**Table of mean nearest-neighbour distance and surface energy for films with (110) faces**

This log entry collects the mean nearest-neighbour distance and surface energy of 10 films with (110) faces, calculated at the PET-OMat-S level in UPET.

| crystal | crystal structure | film | mean nearest-neighbour distance (Å) | surface energy (J/m²) |
|---|---|---|---|---|
| GaAlP2(110) | I-42d | 9.6 Å | 2.36 | 0.827 |
| AlAs(110) | zinc blende | 6.1 Å | 2.46 | 0.744 |
| Al2NiRu(110) | P4/mmm | 8.5 Å | 2.50 | 1.884 |
| Tl2WCl6(110) | Fm-3m | 14.2 Å | 2.60 | 0.046 |
| GaInPt(110) | half-Heusler | 8.7 Å | 2.63 | 0.688 |
| InNi(110) | CsCl type | 8.8 Å | 2.67 | 0.859 |
| Li3Ag(110) | Fm-3m | 11.3 Å | 2.73 | 0.545 |
| Nb(110) | bcc | 11.7 Å | 2.79 | 1.984 |
| ZrCd2(110) | I4/mmm | 6.6 Å | 3.04 | 1.068 |
| PbTe(110) | rock salt | 18.6 Å | 3.12 | 0.224 |

No clear relation between surface energy and mean nearest-neighbour distance shows up in this table. At the top of the range sits PbTe(110), with a mean nearest-neighbour distance of 3.12 Å. GaAlP2(110) is at the bottom with 2.36 Å.